# Calculated surface energy and mean nearest-neighbour distance for films that contain germanium

Below are the surface energy and mean nearest-neighbour distance for 11 films that contain germanium. All values were calculated with PBEsol using the unnamed plane-wave code.

```
crystal        crystal structure    film  surface energy (J/m²)  mean nearest-neighbour distance (Å)
TiNiGe(110)         half-Heusler   9.9 Å                    2.4                                 2.37
Si2Ge3Pb(010)               Imm2   6.1 Å                    1.0                                 2.47
MnPdGe(10-10)              P-62m  10.1 Å                    1.6                                 2.54
SiGeO4(100)                 C2/m  13.1 Å                    1.9                                 1.79
NiPtSiGe(100)             Pmn2_1   7.1 Å                    1.7                                 2.33
GeO2(100)                 rutile  13.3 Å                    1.1                                 1.86
GeN2(110)                   Pa-3   6.6 Å                    2.5                                 1.56
SrGeF6(110)                Fm-3m   5.9 Å                    0.5                                 1.87
Ge7C(010)                     Cm   7.6 Å                    0.9                                 2.20
PdGe(010)                   Pnma   3.6 Å                    1.1                                 2.50
Ru2SiGe(100)                P2_1   4.8 Å                    2.0                                 2.41
```

The surface energy ranges from 0.5 J/m² for SrGeF6(110) to 2.5 J/m² for GeN2(110). No clear connection between mean nearest-neighbour distance and surface energy appears among the crystals listed.